### Computed density and volume per atom for crystals that contain sulfur

We calculated the density and volume per atom of 10 crystals that contain sulfur with r2SCAN+D3(BJ), using VASP, and collected the results in the table. Unlike the other columns, the mean atomic mass comes from the chemical formula, not from the calculations.

```
crystal	structure	mean atomic mass (u)	density (g/cm³)	volume per atom (Å³)
ReMoS4	P-3m1	68.40	6.4	17.770
CdS	WC type	72.23	5.8	20.627
Sn6Se11S	Cm	89.61	5.7	25.984
NbWS4	P-6m2	67.50	6.0	18.622
H2C6S2I2O	P-1	31.38	3.1	16.719
TiNbS4	P-6m2	44.84	3.9	19.310
HfPt2S6	P-31m	84.56	6.8	20.742
Pt4Te7S	P3m1	142.13	9.8	24.035
In2SeS	P-3m1	85.17	5.0	28.014
Zr2SeS3	P3m1	59.60	4.2	23.317
```

There is a clear tendency in the table. Crystals whose density is higher usually have a mean atomic mass that is higher. An exception is ReMoS4: its density is higher than that of Sn6Se11S (6.4 g/cm³ against 5.7 g/cm³), yet its mean atomic mass is lower (68.40 u against 89.61 u). Sn6Se11S is less dense than ReMoS4 even with heavier atoms, since each atom takes up more space: 25.984 Å³ for Sn6Se11S and 17.770 Å³ for ReMoS4. Pt4Te7S has the highest density, 9.8 g/cm³, and H2C6S2I2O the lowest, 3.1 g/cm³.